This page collects the maximum gap near the Fermi level, change in volume per atom and distance to the site's neighbours of 13 sulfur-doped crystals, as calculated with r2SCAN in VASP.

```
crystal	crystal structure	defect	max. gap near the Fermi level (eV)	change in volume (%)	mean distance to neighbours (Å)
Si3N4	I-43d	S-doped, cell of 28 atoms	3.5	4.7	2.111
SiC	zinc blende	S-doped, cell of 54 atoms	1.6	1.7	2.198
MgZn5O6	C222	S-doped, cell of 24 atoms	1.4	4.4	2.232
BaCu2Se2	I4/mmm	S-doped, cell of 25 atoms	0.7	-1.1	2.366
Al2AsP	P3m1	S-doped, cell of 48 atoms	1.3	-0.3	2.453
Al2GaAs3	P3m1	S-doped, cell of 24 atoms	1.2	-0.4	2.467
SrMg2N2	P-3m1	S-doped, cell of 30 atoms	2.3	4.1	2.484
AlInSbP	R3m	S-doped, cell of 28 atoms	0.9	-1.3	2.565
CdTe	zinc blende	S-doped, cell of 32 atoms	1.1	-1.9	2.595
K2Mg2SbAs	C2/c	S-doped, cell of 24 atoms	1.6	1.2	2.623
In5AsP4	R3m	S-doped, cell of 30 atoms	0.5	1.1	2.658
BaAgAs	P6_3/mmc	S-doped, cell of 24 atoms	0.2	-0.4	2.760
InCl	Cmcm	S-doped, cell of 24 atoms	0.8	-5.3	2.820
```

A larger maximum gap near the Fermi level tends to go with a larger change in volume per atom, although not in every case. One exception is S-doped CdTe against S-doped In5AsP4: S-doped CdTe has the larger maximum gap near the Fermi level (1.1 eV against 0.5 eV), yet its change in volume per atom is smaller, at −1.9 % compared with 1.1 %. The maximum gap near the Fermi level ranges from 0.2 eV for S-doped BaAgAs up to 3.5 eV for S-doped Si3N4.